Calculated band gaps of crystals that contain barium

The table lists the band gaps of 7 crystals that contain barium, calculated with PBE+D3 in CP2K. Structural relaxation had been carried out beforehand with LDA, and those structures were used without change. The mean atomic mass in the table was obtained from the chemical formula and was not a result of the calculations.

\begin{tabular}{lrrr}
\hline
crystal & structure & mean atomic mass (u) & band gap (eV) \\
\hline
Ba3Pb2 & P4\_32\_12 & 165.28 & 0.435 \\
Ba3Si2 & P4\_32\_12 & 93.63 & 0.443 \\
Ba3Sn2 & P4\_32\_12 & 129.88 & 0.498 \\
Ba3NaBiO6 & R-3c & 67.27 & 2.286 \\
Ba6Na2BiSbO12 & R-3 & 63.30 & 2.426 \\
Ba3NaSbO6 & R-3c & 59.34 & 3.247 \\
BaCO3 & Pnma & 39.47 & 4.449 \\
\hline
\end{tabular}

Of the crystals in the table, BaCO3 had the largest band gap (4.449 eV) and Ba3Pb2 the smallest band gap (0.435 eV). On the whole, the band gap and the mean atomic mass moved in opposite directions: crystals whose band gap was larger mostly had a lower mean atomic mass. An exception was Ba3Sn2, whose band gap of 0.498 eV exceeded the 0.443 eV of Ba3Si2, while its mean atomic mass of 129.88 u was higher than the 93.63 u of Ba3Si2. With 0.435 eV and 0.443 eV, Ba3Pb2 and Ba3Si2 hardly differed in band gap. Their mean atomic mass, however, was 165.28 u and 93.63 u.